For 7 point defects in crystals that contain nickel, the distance to the site's neighbours and maximum atomic spin moment were calculated with PBE in SIESTA, and the results are collected in the following table.

<table>
<tr><th>crystal</th><th>crystal structure</th><th>defect</th><th>mean distance to neighbours (Å)</th><th>max. spin moment of an atom (μB)</th></tr>
<tr><td>MnNiCl4</td><td>–</td><td>25% In, sheet</td><td>2.5683</td><td>4.62</td></tr>
<tr><td>MnNi2Sb</td><td>Heusler</td><td>25% Li</td><td>2.6811</td><td>3.75</td></tr>
<tr><td>MgNi2O4</td><td>I4_1/a</td><td>25% Mn</td><td>1.9225</td><td>2.74</td></tr>
<tr><td>FeNi3</td><td>Cmmm</td><td>16.7% Cu</td><td>2.5160</td><td>2.86</td></tr>
<tr><td>Fe2Co3Ni3</td><td>P-4m2</td><td>16.7% Pd</td><td>2.5654</td><td>2.92</td></tr>
<tr><td>CoNiPd2</td><td>P4/mmm</td><td>25% Cu</td><td>2.6840</td><td>2.05</td></tr>
<tr><td>Ni7Pt</td><td>C2/m</td><td>14.3% Pd</td><td>2.5950</td><td>0.77</td></tr>
</table>

Within this set of crystals, the distance to the site's neighbours shows no evident dependence on the maximum atomic spin moment. The values of the distance to the site's neighbours extend from 1.9225 Å, obtained for MgNi2O4 with 25% Mn, up to 2.6840 Å, obtained for CoNiPd2 with 25% Cu.